Data on arsenic-doped crystals: change in volume per atom, substitution energy and distance to the site's neighbours

The table below lists the change in volume per atom, substitution energy and distance to the site's neighbours of 10 arsenic-doped crystals, all calculated with PBEsol in the unnamed code.

```
crystal	crystal structure	defect	change in volume (%)	substitution energy (eV)	mean distance to neighbours (Å)
In4Sn3Pb	I-42m	As-doped, cell of 32 atoms	-1.7	-0.253	2.9018
RhGe	P2_13	As-doped, cell of 32 atoms	0.7	0.654	2.8126
Sn2TeS3	R-3m	As-doped, cell of 24 atoms	0.9	1.390	2.7485
Ru	hcp	As-doped, cell of 36 atoms	0.3	0.706	2.6967
Ag2HgSnSe2S2	C2	As-doped, cell of 32 atoms	0.5	1.066	2.5405
Mg3Nb6O11	P-3m1	As-doped, cell of 40 atoms	3.2	5.819	2.5037
HgS	zinc blende	As-doped, cell of 54 atoms	0.4	1.368	2.4895
Si7Ge	Pm	As-doped, cell of 32 atoms	0.4	0.438	2.4436
CoPdSi	P-62m	As-doped, cell of 27 atoms	0.8	0.789	2.3900
Ca3SiO5	R3m	As-doped, cell of 27 atoms	7.3	7.432	2.2213
```

At one end of the range stands As-doped Ca3SiO5, whose substitution energy of 7.432 eV is the highest in the table, and at the other end As-doped In4Sn3Pb, with -0.253 eV. In general, a higher substitution energy goes along with a larger change in volume per atom in this set. This is not without exceptions. As-doped HgS, whose substitution energy of 1.368 eV is higher than that of As-doped RhGe (0.654 eV), has a change in volume per atom of 0.4 %, which is smaller than the 0.7 % of As-doped RhGe.

The defects are neutral, and their energies refer to atoms exchanged with the pure elements.